## Crystals that contain zinc compared by effective electron mass, formation energy and band gap

The following table gathers the effective electron mass, formation energy and band gap of 10 crystals that contain zinc. All values come from calculations with vdW-DF-C09, carried out in SIESTA.

```
crystal             electron mass (mₑ)  formation energy (eV/atom)  band gap (eV)
Mg3ZnGe2O8 (R-3m)                0.280                     −2.3165           2.13
MgZnGeO4 (Imma)                  0.260                     −2.1109           1.78
MgZn3Ge2O8 (R-3m)                0.241                     −1.9027           1.49
Zn2CdSnO4 (Pm)                   0.505                     −1.4998           1.27
MgZnCd2Te4 (Cm)                  0.093                     −0.4113           1.15
Zn3TeSe2 (I-4m2)                 0.084                     −0.4733           1.03
Mg2Zn2CdO5 (Imm2)                0.218                     −1.9963           0.98
Zn2TeSe (P3m1)                   0.102                     −0.4024           0.71
Zn2HgTe3 (I-4m2)                 0.036                     −0.1854           0.43
ZnAg2GeTe2Se2 (P1)               0.086                     −0.1137           0.41
```

Of the crystals in the table, ZnAg2GeTe2Se2 has the highest formation energy, −0.1137 eV/atom, and Mg3ZnGe2O8 the lowest, −2.3165 eV/atom. The table suggests that the formation energy generally runs against the band gap: crystals whose band gap is larger mostly have a formation energy that is lower. The tendency does not hold for Zn2CdSnO4 and Mg2Zn2CdO5. With a larger band gap (1.27 eV against 0.98 eV), Zn2CdSnO4 still has a higher formation energy (−1.4998 eV/atom against −1.9963 eV/atom). Averaging over the 5 crystals that contain oxygen, we obtain a formation energy of −1.9652 eV/atom, whereas the rest of the table gives −0.3172 eV/atom.